### Computed densities of states near the Fermi level across crystals that contain silver

For this table we calculated the densities of states near the Fermi level of 12 crystals that contain silver, using WC as implemented in FLEUR MaX-R8.1. The geometries going into these calculations come from a prior relaxation with PBEsol. Mean atomic masses are taken from the formulas and are not part of the calculated output.

```json
[
  {"crystal": "AgAuPt2", "structure": "C2/m", "mean atomic mass (u)": 174, "DOS within 0.2 eV of the Fermi level (states/eV per atom)": 0.49},
  {"crystal": "CoAg2Sn", "structure": "P4/nmm", "mean atomic mass (u)": 98, "DOS within 0.2 eV of the Fermi level (states/eV per atom)": 0.46},
  {"crystal": "CdAg3", "structure": "P6_3/mmc", "mean atomic mass (u)": 109, "DOS within 0.2 eV of the Fermi level (states/eV per atom)": 0.23},
  {"crystal": "Ca4Li2CdAg", "structure": "R-3m", "mean atomic mass (u)": 49, "DOS within 0.2 eV of the Fermi level (states/eV per atom)": 0.92},
  {"crystal": "Ag2PdSn", "structure": "Heusler", "mean atomic mass (u)": 110, "DOS within 0.2 eV of the Fermi level (states/eV per atom)": 0.35},
  {"crystal": "SrZrAg2Sn2", "structure": "R3m", "mean atomic mass (u)": 105, "DOS within 0.2 eV of the Fermi level (states/eV per atom)": 0.20},
  {"crystal": "CuAgSn2", "structure": "Pnnm", "mean atomic mass (u)": 102, "DOS within 0.2 eV of the Fermi level (states/eV per atom)": 0.34},
  {"crystal": "Ag2BC2", "structure": "I4/mmm", "mean atomic mass (u)": 50, "DOS within 0.2 eV of the Fermi level (states/eV per atom)": 0.35},
  {"crystal": "CuAgSn2", "structure": "P-3m1", "mean atomic mass (u)": 102, "DOS within 0.2 eV of the Fermi level (states/eV per atom)": 0.34},
  {"crystal": "ErAgSn", "structure": "half-Heusler", "mean atomic mass (u)": 131, "DOS within 0.2 eV of the Fermi level (states/eV per atom)": 6.19},
  {"crystal": "AgAu4Pd", "structure": "P-6m2", "mean atomic mass (u)": 167, "DOS within 0.2 eV of the Fermi level (states/eV per atom)": 0.34},
  {"crystal": "InAgAu4", "structure": "P-6m2", "mean atomic mass (u)": 168, "DOS within 0.2 eV of the Fermi level (states/eV per atom)": 0.28}
]
```

We see no clear connection between mean atomic mass and density of states near the Fermi level across these crystals. At the upper end of the density of states near the Fermi level range is ErAgSn, with 6.19 states/eV per atom. At the lower end is SrZrAg2Sn2, with 0.20 states/eV per atom.